A table of densities for crystals of the CsCl type

Calculations with PBE, carried out in the unnamed code, give the densities of the 16 crystals of the CsCl type listed below. Unlike the other columns, the mean atomic mass is not calculated but follows directly from the formula.

```
crystal  mean atomic mass (u)  density (g/cm³)
MgH                      12.7              1.7
CaC                      26.0              2.8
KCl                      37.3              2.2
ZnC                      38.7              6.1
TiS                      40.0              4.7
ZrC                      51.6              6.9
BeMo                     52.5              7.3
TiSe                     63.4              6.4
KAg                      73.5              3.5
MoSe                     87.5              9.3
CuI                      95.2              6.5
InSe                     96.9              6.7
BiC                     110.5             10.6
KPt                     117.1              7.6
PtGe                    133.9             13.7
WTe                     155.7             13.9
```

In most cases, a crystal with a higher mean atomic mass also has a higher density. Against this trend, KAg has a higher mean atomic mass than ZrC (73.5 u and 51.6 u), but a density that is lower, 3.5 g/cm³ as opposed to 6.9 g/cm³. Despite having heavier atoms, KAg is less dense than ZrC. This follows entirely from the room those atoms occupy: 35.16 Å³ per atom, whereas ZrC needs only 12.47 Å³. Likewise, CuI has a higher mean atomic mass than BeMo (95.2 u versus 52.5 u), while its density is lower, with 6.5 g/cm³ for CuI against 7.3 g/cm³ for BeMo. Since density is mean atomic mass divided by volume per atom, heavier atoms can be offset by a larger volume. This is what happens for CuI, whose volume per atom is 24.30 Å³ against 12.01 Å³ for BeMo, which makes CuI the less dense crystal. Of all the entries, WTe reaches the highest density and MgH the lowest density, at 13.9 g/cm³ and 1.7 g/cm³ respectively.